Calculations with PBEsol in the unnamed code gave the densities listed here for 6 crystals of space group P4/nmm that contain sulfur. The mean atomic mass came from the formula, not from the calculations.

```
crystal  density (g/cm³)  mean atomic mass (u)
LaBiS2F             6.77                    86
ZrSiS               5.06                    50
LaAgSO              6.81                    74
BaS                 5.18                    85
BeS                 2.04                    21
BaCuSF              5.73                    63
```

As a tendency, crystals with a higher mean atomic mass also showed a higher density. One exception was LaBiS2F: its mean atomic mass was higher than that of LaAgSO (86 u against 74 u), yet its density was lower (6.77 g/cm³ against 6.81 g/cm³). The density ranged from 2.04 g/cm³ for BeS to 6.81 g/cm³ for LaAgSO.